**A data brief on films with (11-20) faces: mean nearest-neighbour distance and surface energy**

The table below gives the mean nearest-neighbour distance and surface energy of 9 films with (11-20) faces, calculated with MACE-MPA-0 in MACE.

```
crystal	crystal structure	film	mean nearest-neighbour distance (Å)	surface energy (J/m²)
AlGaO3(11-20)	R3m	9.2 Å	1.8574	1.25
ScZnAlO4(11-20)	R3m	6.4 Å	1.9005	1.06
Si3GeSnC3(11-20)	R3m	6.7 Å	1.9661	1.04
WN(11-20)	WC type	4.3 Å	2.0320	2.29
LiInO2(11-20)	R-3m	7.9 Å	2.0668	1.35
Ta2Nb2C3(11-20)	R3m	6.2 Å	2.0974	2.77
Zn2Hg3Te3Se2(11-20)	R3m	8.9 Å	2.6305	0.07
TlBiSe2(11-20)	R-3m	8.6 Å	2.8647	0.24
Zr(11-20)	hcp	9.6 Å	3.0758	1.66
```

The mean nearest-neighbour distance is largest for Zr(11-20) and smallest for AlGaO3(11-20), with values of 3.0758 Å and 1.8574 Å. Knowing the surface energy of a crystal here says little about its mean nearest-neighbour distance.